### Crystals of three elements: band gap and effective electron mass

Below are 11 crystals of three elements. The band gap and effective electron mass shown for them are PW91 results from VASP 6.6.1. The structures were relaxed beforehand. That was done with r2SCAN.

| crystal | structure | band gap (eV) | electron mass (mₑ) |
|---|---|---|---|
| Ge3Sn9O16 | C222 | 1.5 | 0.3 |
| AgPO3 | Fd-3m | 0.6 | 0.3 |
| BaCu2O2 | I4_1/amd | 1.4 | 0.4 |
| TaAgO3 | Fd-3m | 1.0 | 0.4 |
| AgNbO3 | Fd-3m | 0.9 | 0.4 |
| Hf2SnO6 | P-3m1 | 2.7 | 0.6 |
| Y2Zr2O7 | Fd-3m | 2.9 | 0.7 |
| ZrHf2O6 | P-3m1 | 3.5 | 1.0 |
| LaScO3 | C2/m | 3.0 | 1.1 |
| La2Zr2O7 | Fd-3m | 4.0 | 1.1 |
| Hf2TiO6 | P-3m1 | 1.8 | 2.0 |

Now compare the band gap with the effective electron mass. Crystals whose band gap is larger mostly have a larger effective electron mass too. This is a tendency, not a strict rule. Not every pair follows this. For ZrHf2O6, the band gap is 3.5 eV, above the 1.8 eV of Hf2TiO6. But the effective electron mass of ZrHf2O6 is 1.0 mₑ, which is smaller than the 2.0 mₑ of Hf2TiO6.

PW91 usually underestimates band gaps compared with measurements.